### Crystals that contain tellurium: formation energy and mean nearest-neighbour distance

Below are the formation energy and mean nearest-neighbour distance of 10 crystals that contain tellurium. They were calculated with CP2K 2026.2, using PBE+D3(BJ). The column for mean atomic mass was derived from the chemical formula, not calculated.

| crystal | mean atomic mass (u) | formation energy (eV/atom) | mean nearest-neighbour distance (Å) |
|---|---|---|---|
| BiSbTe2Se (C2/m) | 133 | -0.28 | 3.0091 |
| CdHgTeSe (R3m) | 130 | -0.28 | 2.7201 |
| ZnHgTeSe (P3m1) | 118 | -0.25 | 2.6044 |
| Sb2Te2S (R3m) | 106 | -0.20 | 2.9230 |
| Sb2TeS2 (I4/mmm) | 87 | -0.09 | 2.8575 |
| Zn3CdTe2SeS (Cm) | 84 | -0.53 | 2.4855 |
| ZnCu2GeTe4 (I-42m) | 97 | -0.18 | 2.5820 |
| Zn2Hg2Te2SeS (Pmm2) | 112 | -0.33 | 2.5323 |
| Zn6Cd2Te2SeS5 (Cmm2) | 69 | -0.68 | 2.4279 |
| InTe (NiAs type) | 121 | -0.39 | 3.1143 |

As a tendency, the mean atomic mass was higher for crystals with a larger mean nearest-neighbour distance. Sb2TeS2 was an exception when compared with Zn2Hg2Te2SeS. Its mean nearest-neighbour distance was larger, 2.8575 Å against 2.5323 Å, and yet its mean atomic mass was lower, 87 u against 112 u. Sb2Te2S also departed from the tendency when compared with CdHgTeSe. Its mean nearest-neighbour distance was larger (2.9230 Å against 2.7201 Å), but its mean atomic mass was lower (106 u against 130 u). The largest mean nearest-neighbour distance was found for InTe, at 3.1143 Å. The smallest mean nearest-neighbour distance belonged to Zn6Cd2Te2SeS5, at 2.4279 Å.